For 10 crystals of space group P-1 I ran r2SCAN calculations in VASP. The table shows the resulting maximum atomic spin moment and band gap on the k-point mesh. I took the crystal structures from an earlier relaxation with PBE+U and did not relax them again. A gap below 0.1 eV counts as zero. The mean atomic mass in the table is taken from the formula and is not a calculation result.

```
crystal      max. spin moment of an atom (μB)  gap on the k-point mesh (eV)  mean atomic mass (u)
Ca2CoTe3O9                               2.67                          1.88                  44.4
K3Mn2FeO6                                4.00                          1.67                  31.6
BaMn2Ge2O8                               3.70                          1.12                  40.0
V2Cu3O8                                  0.61                          1.04                  32.3
K3Mn2NiO6                                3.65                          0.91                  31.8
MgVB2O6                                  1.02                          0.76                  19.3
Na3V2MnO6                                3.84                          0.47                  26.8
La5CoRe3O16                              2.69                          0.26                  62.7
Ba2CrCo2F12                              3.01                          0.00                  39.6
Fe2CoBO5                                 4.00                          0.00                  29.0
```

The band gap on the k-point mesh tells you little about the mean atomic mass in this table. I don't see a consistent pattern.